## Overview of the volume per atom and minimum optical phonon frequency of crystals that contain titanium

The following table contains calculated volume per atom and minimum optical phonon frequency for 12 crystals that contain titanium. The calculations were done with PET-OMat-S in UPET.

| crystal | structure | volume per atom (Å³) | min. optical phonon at Γ (cm⁻¹) |
|---|---|---|---|
| TiO2 | P6_222 | 20.24 | -39 |
| TiSi2 | fluorite | 17.45 | 236 |
| HfTiCuAs3 | Pmm2 | 17.32 | 65 |
| Ti2Co | antifluorite | 16.17 | 233 |
| TiIn3C3 | P6_3/mmc | 15.54 | -296 |
| TiAlAgRu | I-4m2 | 15.37 | 97 |
| Ti3NbSi8 | Cm | 14.57 | 156 |
| TiWSiC | Pmm2 | 13.33 | 116 |
| Ti3Co2NiSi3 | Amm2 | 13.04 | 100 |
| LaYTi2O6 | P4/mmm | 12.11 | -201 |
| TiCdN2 | R-3m | 11.59 | -221 |
| Ti4C3N | Pm-3m | 10.03 | 287 |

The minimum optical phonon frequencies show no clear dependence on the volumes per atom in this table. Negative entries in the phonon table stand for imaginary frequencies. Where one appears, I take it to mean that the structure is not stable as given.